Elemental crystals: Young's modulus and Debye temperature

This table covers 15 elemental crystals and gives Young's modulus and Debye temperature for each. The values come from r2SCAN calculations run in the unnamed plane-wave code.

```
crystal,structure,Young's modulus (GPa),elastic Debye temperature (K)
C,diamond,1171.34,2271.3
Tc,hcp,376.56,488.0
Be,hcp,342.22,1514.3
Si,Ia-3,177.01,676.0
Si,R-3,167.16,655.6
Si,diamond,166.38,658.7
Si,P6_3/mmc,165.22,655.6
Cu,fcc,154.51,370.7
Pd,Fd-3m,145.23,292.4
Si,I4_1/amd,135.12,553.8
Ti,fcc,105.03,381.0
Zr,fcc,90.31,267.2
Sn,R-3,61.71,208.3
Mg,hcp,57.72,419.4
Y,fcc,45.75,205.6
```

Sort the rows by Young's modulus, and the Debye temperature mostly rises along with it. Compare Tc with Si (diamond). The Young's modulus is 376.56 GPa for Tc and 166.38 GPa for Si (diamond). The Debye temperature is 488.0 K and 658.7 K. So Tc has the higher Young's modulus and yet the lower Debye temperature.